# Crystals that contain oxygen: band gaps

Listed below are 7 crystals that contain oxygen together with their band gaps, as obtained from calculations with RPBE in GPAW 26.7.0. Prior to these calculations, the structures had been relaxed with PBE. The mean atomic mass is obtained from the formula of each compound and is therefore not an outcome of the calculations.

| crystal | mean atomic mass (u) | band gap (eV) |
|---|---|---|
| TiSi3O8 (P3) | 21.68 | 4.27 |
| Mg4SiSnO8 (F-43m) | 26.57 | 3.10 |
| MgZn3O4 (Cc) | 35.56 | 1.38 |
| Ba2NbFeO6 (P4/mmm) | 51.94 | 0.00 |
| Ba2TaRuO6 (P4/mmm) | 65.27 | 0.00 |
| HfCd2PbO6 (I4/m) | 70.65 | 0.73 |
| Zr3O (P6_322) | 72.42 | 0.00 |

The band gap and the mean atomic mass show a broad tendency to run in opposite directions. Crystals with a larger band gap mostly have a lower mean atomic mass. The trend does not hold for all pairs. The band gap of HfCd2PbO6 is larger than that of Ba2NbFeO6 (0.73 eV against 0.00 eV), but its mean atomic mass is higher (70.65 u against 51.94 u).